### Crystals that contain magnesium and their calculated maximum zone-centre phonon frequency without LO shift, density and minimum optical phonon frequency

The following table covers 10 crystals that contain magnesium. Their maximum zone-centre phonon frequency without LO shift, density and minimum optical phonon frequency are not measured values but results of PET-OMAD-S+D3(BJ) calculations that I carried out with UPET 0.3.1. The mean atomic mass in the table is not a result of the calculations but follows from the chemical formula.

```
crystal     structure  max. phonon at Γ, no LO shift (cm⁻¹)  density (g/cm³)  mean atomic mass (u)  min. optical phonon at Γ (cm⁻¹)
MgC2             C2/c                                1891.6             2.31                 16.11                            90.32
MgSiN2            R3m                                1044.3             3.13                 20.10                           177.99
MgSiN2          I-42d                                 872.9             3.20                 20.10                           293.44
MgGeN2            R3m                                 826.1             4.43                 31.24                           134.83
Mg5TeS4           R3m                                 395.1             2.65                 37.74                            31.79
Mg2CdCl6         C2/m                                 352.2             3.16                 41.52                            45.74
Mg3ZnS4         Pm-3m                                 339.0             3.38                 33.32                            78.24
MgZnCd2Se4       Amm2                                 307.8             5.18                 78.80                            30.33
Mg2HgTe2Se       P3m1                                 297.2             5.36                 97.23                            18.47
MgCd5Te6         P3m1                                 270.4             5.70                112.66                            16.38
```

Where one crystal has a higher maximum zone-centre phonon frequency without LO shift than another, its mean atomic mass is in most cases lower. Mg5TeS4 does not fit this tendency: its maximum zone-centre phonon frequency without LO shift is higher than that of Mg3ZnS4 (395.1 cm⁻¹ against 339.0 cm⁻¹), yet its mean atomic mass is higher (37.74 u against 33.32 u).